## Computed density and mean nearest-neighbour distance for crystals that contain silicon

Listed below are the density and mean nearest-neighbour distance of 9 crystals that contain silicon, as calculated with PBEsol in the unnamed plane-wave code. Unlike the other columns, the mean atomic mass was not calculated but taken from the formula.

```
crystal     structure  density (g/cm³)  mean nearest-neighbour distance (Å)  mean atomic mass (u)
TaWSi2Ge2      P4/mmm            10.75                                2.646                    94
NiPt2RuSi4         Pm             9.97                                2.366                    83
ZrHfSi2        P2_1/c             7.97                                2.576                    81
HfTiSi            R3m             7.58                                2.493                    85
SiGe2SnN4         I-4             5.26                                1.937                    44
SiGe3           P-3m1             4.64                                2.406                    61
Si7Sn5             Cm             4.29                                2.475                    66
Si3Sn             R3m             3.61                                2.426                    51
Al2Si          P6_222             2.92                                2.723                    27
```

At the top end of the mean nearest-neighbour distance range stands Al2Si with 2.723 Å. The bottom end is SiGe2SnN4 with 1.937 Å. Sorting the entries by mean atomic mass does not put them in any recognisable order of mean nearest-neighbour distance.